We calculated the maximum atomic spin moment and gap between filled and empty levels of 9 point defects in crystals that contain silicon with optB88-vdW, running VASP 6.6.1, and the values are set out in the table below. All structures used here had first been relaxed with PBEsol.

| crystal | crystal structure | defect | max. spin moment of an atom (μB) | gap between filled and empty levels (eV) |
|---|---|---|---|---|
| SiSn3O8 | Cmmm | N-doped, cell of 24 atoms | 0.57 | 1.049 |
| SiO2 | P2_1 | Si vacancy (site 1 of 2), cell of 35 atoms | 0.77 | 1.001 |
| ScInSi2O7 | C2 | N-doped, cell of 33 atoms | 0.51 | 0.741 |
| Si2GeN4 | Pm | C-doped, cell of 28 atoms | 0.36 | 0.384 |
| Mg4Si2GeSnN8 | P1 | Si vacancy (site 1 of 2), cell of 31 atoms | 0.49 | 0.098 |
| SiGe3Sn2N8 | Cm | Sn vacancy (4-fold site), cell of 27 atoms | 0.57 | 0.026 |
| Mg2SiGeO6 | R3 | Ge vacancy, cell of 39 atoms | 0.47 | 0.000 |
| Ca3SiO5 | R3m | As-doped, cell of 27 atoms | 0.34 | 0.000 |
| Si3Ge3N8 | P-6 | N vacancy (next to 3 Ge), cell of 27 atoms | 0.13 | 0.000 |

Where the gap between filled and empty levels was larger, the maximum atomic spin moment was mostly larger too. An exception was found in C-doped Si2GeN4 and the Sn vacancy in SiGe3Sn2N8. Although the gap between filled and empty levels was larger for C-doped Si2GeN4 (0.384 eV) than for the Sn vacancy in SiGe3Sn2N8 (0.026 eV), the maximum atomic spin moment of C-doped Si2GeN4 was smaller: 0.36 μB against 0.57 μB.